### Computed values for point defects in crystals that contain indium: substitution energy, change in volume per atom and distance to the site's neighbours

This table covers 10 point defects in crystals that contain indium. For each, the substitution energy, change in volume per atom and distance to the site's neighbours were computed with SevenNet-l3i5. SevenNet 0.13.0 was used.

```
crystal    crystal structure                      defect  substitution energy (eV)  change in volume (%)  mean distance to neighbours (Å)
Ga2InN3                 P3m1  Mn-doped, cell of 36 atoms                     1.178                 0.252                            2.041
ScInSi2O7                 C2  Zn-doped, cell of 44 atoms                     1.739                -0.543                            2.199
Y2Sc2InN5                R3m  Sn-doped, cell of 40 atoms                     0.113                -0.006                            2.286
ScInN2                  R-3m   C-doped, cell of 28 atoms                     2.001                 0.344                            2.300
AlInAsP                  R3m  Zn-doped, cell of 28 atoms                    -0.046                -1.821                            2.439
Zr2InC              P6_3/mmc  Cl-doped, cell of 32 atoms                     0.199                 1.288                            2.496
AlIn5N6                 P3m1  As-doped, cell of 36 atoms                     1.423                 3.552                            2.499
Ga5InN6                   Cm  Sb-doped, cell of 36 atoms                     6.467                 6.604                            2.519
GaInAsP                  R3m  Ge-doped, cell of 28 atoms                     0.924                 1.198                            2.574
In2BAs2P               I-4m2  Ge-doped, cell of 30 atoms                    -1.524                 2.885                            2.658
```

At the top of the range in distance to the site's neighbours stands Ge-doped In2BAs2P, with 2.658 Å. At the bottom stands Mn-doped Ga2InN3, with 2.041 Å. On the whole, the distance to the site's neighbours is larger in crystals whose change in volume per atom is larger. The trend is not without exceptions. Mn-doped Ga2InN3 is an exception. Its change in volume per atom is larger than that of Zn-doped AlInAsP (0.252 % against -1.821 %). Yet its distance to the site's neighbours, 2.041 Å, is smaller than that of Zn-doped AlInAsP, 2.439 Å. The same kind of deviation is also seen when As-doped AlIn5N6 is compared with Ge-doped GaInAsP. A larger change in volume per atom is computed for As-doped AlIn5N6 (3.552 % against 1.198 %). Even so, a smaller distance to the site's neighbours is computed for As-doped AlIn5N6 (2.499 Å) than for Ge-doped GaInAsP (2.574 Å). Of these crystals, 3 contain phosphorus. Their mean distance to the site's neighbours is 2.557 Å. For the others, it is 2.334 Å.

Neutral defects are considered. The energies are for atoms exchanged with the pure elements.